For 8 films with (001) faces, net spin moment per atom, mean nearest-neighbour distance, density of states near the Fermi level and work function were calculated with the unnamed code at the PBEsol level, and the results are collected below.

<table>
<tr><th>crystal</th><th>crystal structure</th><th>film</th><th>net moment per atom (μB)</th><th>mean nearest-neighbour distance (Å)</th><th>DOS within 0.2 eV of the Fermi level (states/eV per atom)</th><th>work function (eV)</th></tr>
<tr><td>Mn2PtIr(001)</td><td>C2/m</td><td>4.3 Å</td><td>1.9</td><td>2.5475</td><td>1.23</td><td>4.79</td></tr>
<tr><td>Co3Ni(001)</td><td>–</td><td>14 Å, Ni at the surface</td><td>1.4</td><td>2.4161</td><td>1.21</td><td>4.92</td></tr>
<tr><td>V8Ni5Pd5(001)</td><td>–</td><td>7 Å, Ni at the surface</td><td>0.2</td><td>2.4562</td><td>1.11</td><td>4.29</td></tr>
<tr><td>FeCo2(001)</td><td>–</td><td>8 Å, Fe at the surface</td><td>1.9</td><td>2.4043</td><td>1.03</td><td>5.13</td></tr>
<tr><td>CoCu(001)</td><td>P2/m</td><td>18.2 Å</td><td>0.8</td><td>2.4115</td><td>0.89</td><td>5.02</td></tr>
<tr><td>Fe2Ni(001)</td><td>I4/mmm</td><td>16.6 Å</td><td>1.9</td><td>2.4375</td><td>0.86</td><td>4.84</td></tr>
<tr><td>CrB(001)</td><td>Cmcm</td><td>11.6 Å</td><td>0.2</td><td>1.9379</td><td>0.73</td><td>4.82</td></tr>
<tr><td>Ti2VO5(001)</td><td>–</td><td>10 Å, V at the surface</td><td>0.3</td><td>1.8669</td><td>0.48</td><td>4.02</td></tr>
</table>

Crystals with a higher density of states near the Fermi level mostly have a larger mean nearest-neighbour distance as well, though not in every case. For FeCo2(001) and Fe2Ni(001), things go the other way: FeCo2(001) leads in density of states near the Fermi level with 1.03 states/eV per atom against 0.86 states/eV per atom, but its mean nearest-neighbour distance is smaller, at 2.4043 Å compared with 2.4375 Å. Ranked by density of states near the Fermi level, Mn2PtIr(001) stands at the top with 1.23 states/eV per atom and Ti2VO5(001) at the bottom with 0.48 states/eV per atom.